Band gap, longitudinal speed of sound and density of crystals that contain bismuth

The table lists the band gap, longitudinal speed of sound and density of 9 crystals that contain bismuth, calculated with PBE in the unnamed plane-wave code. The column of mean atomic mass is derived from the formula and is not a result of the calculations.

| crystal | band gap (eV) | longitudinal speed of sound (km/s) | density (g/cm³) | mean atomic mass (u) |
|---|---|---|---|---|
| Bi5Sb3 (R3m) | 0.0 | 2.521 | 8.32 | 176.27 |
| LuScPt2Bi2 (R3m) | 0.0 | 3.547 | 11.82 | 171.34 |
| YBi (rock salt) | 0.0 | 3.496 | 7.79 | 148.94 |
| NaBiTe2 (R-3m) | 1.0 | 2.811 | 6.01 | 121.79 |
| Nb6BiSb (Pm-3) | 0.0 | 5.203 | 9.72 | 111.02 |
| BaMnBiP (I4/mmm) | 0.0 | 3.536 | 6.51 | 108.06 |
| Na2LiBi3S6 (C2/m) | 1.4 | 3.737 | 5.11 | 72.68 |
| In2Ag3BiO6 (C2/m) | 1.8 | 4.344 | 7.22 | 71.52 |
| NbBiO4 (Pnna) | 3.1 | 3.829 | 6.98 | 60.98 |

In most cases, a crystal whose longitudinal speed of sound is higher has a lower mean atomic mass. Compare LuScPt2Bi2 with NaBiTe2: the longitudinal speed of sound is 3.547 km/s and 2.811 km/s, so LuScPt2Bi2 has the higher longitudinal speed of sound. The mean atomic mass of LuScPt2Bi2 (171.34 u) is nevertheless higher than that of NaBiTe2 (121.79 u). The highest longitudinal speed of sound belongs to Nb6BiSb (5.203 km/s), the lowest longitudinal speed of sound to Bi5Sb3 (2.521 km/s).

With PBE, calculated band gaps are as a rule smaller than the measured values.